Crystals of space group R3m compared by minimum optical phonon frequency, band gap, maximum zone-centre phonon frequency without LO shift and effective electron mass

Here we look at 13 crystals of space group R3m. For each one, the minimum optical phonon frequency, band gap, maximum zone-centre phonon frequency without LO shift and effective electron mass were computed with PBEsol, using VASP 6.6.1, and the results are collected in the table.

```
crystal,min. optical phonon at Γ (cm⁻¹),band gap (eV),"max. phonon at Γ, no LO shift (cm⁻¹)",electron mass (mₑ)
AlIn4AsP4,35,0.5,427.17,0.056
MgCd4Te2Se3,22,0.3,259.51,0.065
AlCdSbSe,40,0.4,337.60,0.073
LiAsSe2,90,0.5,271.14,0.161
Si9Ge,67,0.4,502.70,0.263
ScGaHgO4,25,0.9,631.86,0.290
Al4SbAs3,46,0.6,374.86,0.319
CaAlInO4,87,2.2,705.28,0.320
Al3In2AsP4,43,1.3,454.29,0.347
BaSrHf2O6,-130,3.6,845.93,0.460
Sc2O3,137,2.9,620.48,0.869
Li3VTe3S,24,0.7,489.18,1.676
ScAlB2N4,-54,2.3,1113.85,3.482
```

Of all the crystals listed, ScAlB2N4 has the largest effective electron mass and AlIn4AsP4 the smallest effective electron mass, with 3.482 mₑ and 0.056 mₑ. Sort the rows by band gap and the effective electron mass mostly climbs along with it, so a larger band gap usually means a larger effective electron mass. Not every pair follows this rule. CaAlInO4 has a larger band gap than Li3VTe3S (2.2 eV against 0.7 eV), yet its effective electron mass is smaller: 0.320 mₑ against 1.676 mₑ. Splitting the table helps here. Crystals that contain scandium, 3 in all, average 1.547 mₑ in effective electron mass, and the rest average 0.374 mₑ. Look first for negative entries among the phonon frequencies. Each one stands for an imaginary frequency, which shows that this form of the structure is not stable.